## Change in volume per atom and substitution energy across nitrogen-doped crystals

Using SevenNet-0+D3(BJ) as implemented in SevenNet, we obtain the change in volume per atom and substitution energy of 15 nitrogen-doped crystals, shown in the table.

```
crystal	crystal structure	defect	change in volume (%)	substitution energy (eV)
MgSiO3	C2/m	N-doped, cell of 30 atoms	1.38	5.484
Al2O3	R-3c	N-doped, cell of 40 atoms	0.44	5.358
TiSi2O6	C2	N-doped, cell of 36 atoms	0.61	4.972
NaLiNb2O6	R3	N-doped, cell of 40 atoms	0.54	4.937
Sr2HfTiO6	I4/m	N-doped, cell of 30 atoms	0.63	4.865
BaTiO3	Pmm2	N-doped, +0.8% biaxial strain in the (100) plane, cell of 40 atoms	0.56	4.643
Y2O3	P-3m1	N-doped, +1% biaxial strain in the (0001) plane, cell of 30 atoms	0.46	4.625
TiO2	P4_2/mnm	N-doped, −1.2% biaxial strain in the (001) plane, cell of 24 atoms	0.53	4.416
InGaZnO4	R3m	N-doped, cell of 28 atoms	0.45	4.259
NaTi2BiO6	C2/m	N-doped, cell of 30 atoms	-1.51	4.059
Y4ZnP4O	P-43m	N-doped, cell of 40 atoms	0.49	3.908
MgZnO2	R-3m	N-doped, −1.5% biaxial strain in the (0001) plane, cell of 52 atoms	-0.10	3.724
LiNbO2	P6_3/mmc	N-doped, cell of 32 atoms	0.31	2.853
BiSb3Te4S2	R3m	N-doped, cell of 30 atoms	-1.99	2.556
SnS2	CdI2 type	N-doped, cell of 27 atoms	-2.51	2.437
```

The data show a broad trend in which the change in volume per atom is larger where the substitution energy is higher. N-doped Al2O3 departs from this trend: its substitution energy is higher than that of N-doped BaTiO3 (5.358 eV against 4.643 eV), yet its change in volume per atom is smaller (0.44 % against 0.56 %).

N-doped InGaZnO4 also departs from the trend. It has the higher substitution energy (4.259 eV against 3.908 eV for N-doped Y4ZnP4O), yet its change in volume per atom is smaller (0.45 % against 0.49 %). The largest change in volume per atom belongs to N-doped MgSiO3, with 1.38 %. At the other end, the change in volume per atom of N-doped SnS2 is smallest, with -2.51 %. We consider neutral defects only, and the energies assume atoms exchanged with the pure elements.